We calculated the c-axis lattice thermal conductivity at 300 K and elastic constant C33 of 11 crystals of space group P3m1 that contain phosphorus with PET-MAD-S 1.6 in UPET 0.3.1. The results are collected in the table below.

```
crystal     c-axis lattice thermal conductivity at 300 K (W/(m K))  C33 (GPa)
In6SbAs3P2                                                     8.9        112
ScAlP2                                                         9.0        119
AlIn5As2P4                                                     9.3        141
In3SbAsP                                                       9.8        101
Al2GaSbP2                                                     17.6        142
AlGa5As2P4                                                    18.8        177
Al3SbAsP                                                      21.2        135
GaIn2P3                                                       34.1        140
Al2GaP3                                                       35.0        163
Al2BSbP2                                                      37.4        187
Al2BAsP2                                                      51.5        222
```

Al2BAsP2 has the highest elastic constant C33, 222 GPa. In3SbAsP has the lowest, 101 GPa. Crystals with a higher elastic constant C33 mostly have a higher c-axis lattice thermal conductivity at 300 K as well. This is a tendency, not a strict rule. Compare ScAlP2 and In3SbAsP. ScAlP2 has the higher elastic constant C33, 119 GPa against 101 GPa. Its c-axis lattice thermal conductivity at 300 K, however, is lower: 9.0 W/(m K) against 9.8 W/(m K). Although AlIn5As2P4 and GaIn2P3 are almost equal in elastic constant C33 (141 GPa, 140 GPa), they differ clearly in c-axis lattice thermal conductivity at 300 K (9.3 W/(m K), 34.1 W/(m K)). If we take the 8 crystals that contain aluminium, their average elastic constant C33 is 161 GPa. The remaining crystals average 118 GPa.